### Densities of states near the Fermi level computed for crystals that contain gallium

Below are the densities of states near the Fermi level of 10 crystals that contain gallium. The calculations used LDA as implemented in GPAW. These calculations start from structures relaxed with PBEsol. The mean atomic mass is not a calculated result. It follows directly from the formula.

```
crystal,structure,DOS within 0.2 eV of the Fermi level (states/eV per atom),mean atomic mass (u)
GaOs3,Fm-3m,1.0,160.10
GaIn2Te2Se,P3m1,0.4,105.59
Ga3Au,Amm2,0.4,101.53
GaNi2Bi,Pmc2_1,0.3,99.02
GaInSbN,P3m1,0.2,80.08
GaInAsN,P3m1,0.1,68.37
GaSb2P3,P-6m2,0.4,67.69
GaIn3P4,I-43m,0.4,67.26
GaNi3,Cu3Au type,1.2,61.45
AlGa2SbN4,P-42m,0.3,43.03
```

No clear trend links the mean atomic mass to the density of states near the Fermi level across these crystals. The mean density of states near the Fermi level is 0.2 states/eV per atom among the 3 crystals that contain nitrogen and 0.6 states/eV per atom among the rest.